**Crystals that contain tin compared by elastic constant C11, bulk modulus, mean nearest-neighbour distance and shear modulus**

For 11 crystals that contain tin we calculated elastic constant C11, bulk modulus, mean nearest-neighbour distance and shear modulus with PET-MAD-S 1.6, using UPET 0.3.1, and collected the results in the table.

| crystal | structure | C11 (GPa) | bulk modulus (GPa) | mean nearest-neighbour distance (Å) | shear modulus (GPa) |
|---|---|---|---|---|---|
| MgSnO3 | cubic perovskite | 349 | 178 | 2.1547 | 84 |
| CaSnO3 | cubic perovskite | 338 | 165 | 2.1757 | 96 |
| Si7Ge2Sn | R3m | 142 | 76 | 2.3834 | 45 |
| Ti3Sn | Cu3Au type | 130 | 104 | 2.9403 | 40 |
| Au5Sn | R32 | 128 | 109 | 2.9473 | 17 |
| Si7Sn | P-43m | 125 | 79 | 2.4020 | 47 |
| InPtSn | half-Heusler | 121 | 85 | 2.7804 | 29 |
| Ge3Sn | P-4m2 | 97 | 54 | 2.5354 | 29 |
| Sn4Te3SeS4 | R3m | 62 | 38 | 2.6946 | 16 |
| MgCu2SnTe4 | I-4 | 58 | 45 | 2.6372 | 17 |
| Li2HgSn | F-43m | 43 | 42 | 2.9346 | 11 |

There is a tendency for the bulk modulus to be higher in crystals whose elastic constant C11 is higher. The tendency does not hold for Si7Ge2Sn and Au5Sn. The elastic constant C11 of Si7Ge2Sn is higher, at 142 GPa against 128 GPa, but its bulk modulus is lower: 76 GPa against 109 GPa. Of all entries, MgSnO3 has the highest bulk modulus (178 GPa) and Sn4Te3SeS4 the lowest bulk modulus (38 GPa).